**Table of density, mean nearest-neighbour distance and formation energy for crystals that contain gallium**

For 12 crystals that contain gallium, density, mean nearest-neighbour distance and formation energy were calculated with SevenNet-l3i5 using SevenNet 0.13.0. The results are given below.

| crystal | structure | density (g/cm³) | mean nearest-neighbour distance (Å) | formation energy (eV/atom) |
|---|---|---|---|---|
| LuAlGa2O6 | Cm | 6.2 | 1.8734 | -2.5572 |
| AlGa3O6 | R32 | 5.7 | 1.9212 | -2.1120 |
| ScAl2GaN4 | P-42m | 3.9 | 1.9506 | -1.1815 |
| AlGaInN3 | P2_1 | 5.6 | 1.9606 | -0.6182 |
| EuGaO3 | C2/m | 6.2 | 1.9966 | -2.2742 |
| Lu3Ga4InO12 | R3 | 7.6 | 2.0271 | -2.3655 |
| ScGaN2 | P4/mmm | 5.5 | 2.2130 | -0.9619 |
| GaInBAs3 | P3m1 | 5.3 | 2.3260 | 0.0528 |
| GaIn2P3 | P3m1 | 4.4 | 2.4770 | -0.2631 |
| Ga3AlAs4 | P3m1 | 4.7 | 2.4846 | -0.3765 |
| Li4Mg2GaAu | R3m | 4.1 | 2.7962 | -0.3428 |
| Sr6GaBiO2 | P4/mmm | 5.0 | 2.7995 | -1.4416 |

The largest value of density is found for Lu3Ga4InO12, the smallest for ScAl2GaN4. The two values are 7.6 g/cm³ and 3.9 g/cm³. In general, where the density is higher, the formation energy is lower.

GaInBAs3 and ScAl2GaN4 deviate from this tendency. GaInBAs3 has the higher density of the two (5.3 g/cm³ against 3.9 g/cm³), yet its formation energy is higher than that of ScAl2GaN4 (0.0528 eV/atom against -1.1815 eV/atom). Another exception occurs for AlGaInN3 relative to Sr6GaBiO2. Density: 5.6 g/cm³ for AlGaInN3, 5.0 g/cm³ for Sr6GaBiO2, so the density of AlGaInN3 is higher. Formation energy: -0.6182 eV/atom for AlGaInN3, -1.4416 eV/atom for Sr6GaBiO2, so the formation energy of AlGaInN3 is higher. Splitting the table into the 5 crystals that contain oxygen and the remainder gives mean densities of 6.1 g/cm³ and 4.8 g/cm³, respectively.